# Crystals of space group P3m1 that contain sulfur: density and maximum zone-centre phonon frequency without LO shift

16 crystals of space group P3m1 that contain sulfur. Columns: density and maximum zone-centre phonon frequency without LO shift. Values calculated with MACE-MPA-0, run in MACE.

```json
[
  {"crystal": "Pb4Te2SeS", "density (g/cm³)": 6.163, "max. phonon at Γ, no LO shift (cm⁻¹)": 220.6},
  {"crystal": "Cd3Hg3SeS5", "density (g/cm³)": 5.964, "max. phonon at Γ, no LO shift (cm⁻¹)": 269.4},
  {"crystal": "Sn3TeSeS", "density (g/cm³)": 5.795, "max. phonon at Γ, no LO shift (cm⁻¹)": 192.6},
  {"crystal": "ZnCdHgS3", "density (g/cm³)": 5.367, "max. phonon at Γ, no LO shift (cm⁻¹)": 294.9},
  {"crystal": "Zn3Pb3SeS5", "density (g/cm³)": 5.356, "max. phonon at Γ, no LO shift (cm⁻¹)": 276.1},
  {"crystal": "Cd6TeSe4S", "density (g/cm³)": 5.190, "max. phonon at Γ, no LO shift (cm⁻¹)": 246.7},
  {"crystal": "Zn2Cd4Se5S", "density (g/cm³)": 5.101, "max. phonon at Γ, no LO shift (cm⁻¹)": 263.2},
  {"crystal": "Zn4Te2SeS", "density (g/cm³)": 5.042, "max. phonon at Γ, no LO shift (cm⁻¹)": 276.2},
  {"crystal": "Zn2Cd2TeS3", "density (g/cm³)": 4.752, "max. phonon at Γ, no LO shift (cm⁻¹)": 296.0},
  {"crystal": "Be2CdHgS4", "density (g/cm³)": 4.744, "max. phonon at Γ, no LO shift (cm⁻¹)": 587.0},
  {"crystal": "Be2Cd4Se3S3", "density (g/cm³)": 4.656, "max. phonon at Γ, no LO shift (cm⁻¹)": 546.3},
  {"crystal": "ZnCd2S3", "density (g/cm³)": 4.419, "max. phonon at Γ, no LO shift (cm⁻¹)": 302.5},
  {"crystal": "Zn6TeS5", "density (g/cm³)": 4.355, "max. phonon at Γ, no LO shift (cm⁻¹)": 313.7},
  {"crystal": "ZnBe3Se2S2", "density (g/cm³)": 3.701, "max. phonon at Γ, no LO shift (cm⁻¹)": 574.8},
  {"crystal": "Mg3HgSeS3", "density (g/cm³)": 3.692, "max. phonon at Γ, no LO shift (cm⁻¹)": 361.7},
  {"crystal": "Mg2BeSeS2", "density (g/cm³)": 2.569, "max. phonon at Γ, no LO shift (cm⁻¹)": 553.4}
]
```

The highest maximum zone-centre phonon frequency without LO shift belongs to Be2CdHgS4 (587.0 cm⁻¹) and the lowest to Sn3TeSeS (192.6 cm⁻¹). Where the maximum zone-centre phonon frequency without LO shift is higher, the density is mostly lower. Be2CdHgS4 vs Mg3HgSeS3: the maximum zone-centre phonon frequency without LO shift of Be2CdHgS4 is higher (587.0 cm⁻¹ vs 361.7 cm⁻¹), its density higher (4.744 g/cm³ vs 3.692 g/cm³). Contrary to the trend. 4 crystals contain beryllium. Their mean maximum zone-centre phonon frequency without LO shift is 565.4 cm⁻¹, against 276.1 cm⁻¹ for the rest.